Worked example with crystals that contain copper: minimum direct gap and volume per atom

In this example, Quantum ESPRESSO 7.5 and LDA were used to calculate the minimum direct gap and volume per atom for 7 crystals that contain copper, and the results are collected in the table below. Strictly speaking, the mean atomic mass is not a result of these calculations but a value that follows from the formula.

| crystal | minimum direct gap (eV) | volume per atom (Å³) | mean atomic mass (u) |
|---|---|---|---|
| AlCuO2 (P6_3/mmc) | 2.50 | 9.615 | 31 |
| Cu3AgO2 (R-3m) | 0.88 | 13.123 | 55 |
| Cu2O (Pn-3m) | 0.74 | 12.086 | 48 |
| Cu2BrCl (P3m1) | 0.54 | 19.212 | 61 |
| CuBr (zinc blende) | 0.44 | 20.864 | 72 |
| Cu5AgCl6 (P3m1) | 0.36 | 18.384 | 53 |
| Cu2BrCl (R-3m) | 0.20 | 16.165 | 61 |

Looking down the column, CuBr has the largest volume per atom in the table (20.864 Å³), while AlCuO2 has the smallest (9.615 Å³). One trend stands out: when the volume per atom is larger, the mean atomic mass is in most cases higher too.

Exceptions do occur, such as Cu5AgCl6 compared with Cu3AgO2. With 18.384 Å³ against 13.123 Å³, Cu5AgCl6 has the larger volume per atom, but its mean atomic mass (53 u) is lower than that of Cu3AgO2 (55 u). Here is another way to group the data. Taking only the 3 crystals that contain oxygen, the mean volume per atom is 11.608 Å³. All the others give 18.656 Å³.